This table summarises the minimum direct gap and electron affinity of 11 films with (110) faces. Each value comes from an HSE06 calculation run in VASP.

| crystal | crystal structure | film | minimum direct gap (eV) | electron affinity (eV) |
|---|---|---|---|---|
| LaNbO4(110) | C2/c | 14.6 Å | 5.320 | 0.89 |
| HfO2(110) | Pca2_1 | 10.9 Å | 5.305 | 1.43 |
| ZrO2(110) | P2_1/c | 10.9 Å | 5.323 | 1.54 |
| YTaO4(110) | C2/c | 4.7 Å | 5.797 | 1.58 |
| ZnBeTe2(110) | I-42d | 4.1 Å | 3.494 | 2.61 |
| MgZnSe2(110) | I-42d | 8.2 Å | 3.357 | 3.29 |
| GeSn4Te5(110) | I4 | 13.9 Å | 1.201 | 3.46 |
| TaNO(110) | P2_1/c | 3.5 Å | 2.937 | 3.52 |
| Mg2SbN3(110) | Cmc2_1 | 15.4 Å | 2.446 | 3.73 |
| Pb3TeSe2(110) | P2/m | 7.6 Å | 1.345 | 3.96 |
| SiN2(110) | Pa-3 | 4.7 Å | 1.275 | 4.73 |

On the whole, the electron affinity tends to fall as the minimum direct gap rises. The tendency does not hold for YTaO4(110) and LaNbO4(110). The minimum direct gap is 5.797 eV for YTaO4(110) and 5.320 eV for LaNbO4(110), while the electron affinity is 1.58 eV and 0.89 eV respectively, so the electron affinity of YTaO4(110) is larger. SiN2(110) tops the table for electron affinity with 4.73 eV, while LaNbO4(110) comes last with 0.89 eV. Averaged over the 5 crystals that contain oxygen, the electron affinity is 1.79 eV. The remaining crystals average 3.63 eV.